Density of states near the Fermi level and defect formation energy of boron interstitials

We calculated the density of states near the Fermi level and defect formation energy of 10 boron interstitials at the PBE level with GPAW. The values are listed in the table below.

```
crystal   crystal structure                            defect  DOS within 0.4 eV of the Fermi level (states/eV per atom)  defect formation energy (eV)
ZrN               NiAs type  B interstitial, cell of 37 atoms                                                      0.274                          3.75
MgAl2                  Cmmm  B interstitial, cell of 37 atoms                                                      0.393                          0.95
Ti8C5                  R-3m  B interstitial, cell of 27 atoms                                                      0.484                         −0.35
TaMoN                P4/nmm  B interstitial, cell of 25 atoms                                                      0.320                          1.94
Hf2Mo2C3                R3m  B interstitial, cell of 29 atoms                                                      0.467                          0.45
Hf3TiC4                R-3m  B interstitial, cell of 33 atoms                                                      0.180                          2.94
MgIn3Pt2                R3m  B interstitial, cell of 25 atoms                                                      0.399                          2.29
HfSi                   Pnma  B interstitial, cell of 33 atoms                                                      0.325                          1.78
LiPdPt6              P4/mmm  B interstitial, cell of 33 atoms                                                      0.994                         −0.42
IrO2               P4_2/mnm  B interstitial, cell of 25 atoms                                                      0.421                          0.23
```

The B interstitial in LiPdPt6 shows the highest density of states near the Fermi level of all entries, 0.994 states/eV per atom. At the other end of the range lies the B interstitial in Hf3TiC4, with 0.180 states/eV per atom. As a rule, though not in every case, the defect formation energy is lower for crystals whose density of states near the Fermi level is higher. The B interstitial in MgIn3Pt2 and the B interstitial in HfSi provide a counterexample. The density of states near the Fermi level of the B interstitial in MgIn3Pt2 is higher (0.399 states/eV per atom against 0.325 states/eV per atom), but the defect formation energy of the B interstitial in MgIn3Pt2 is higher (2.29 eV against 1.78 eV).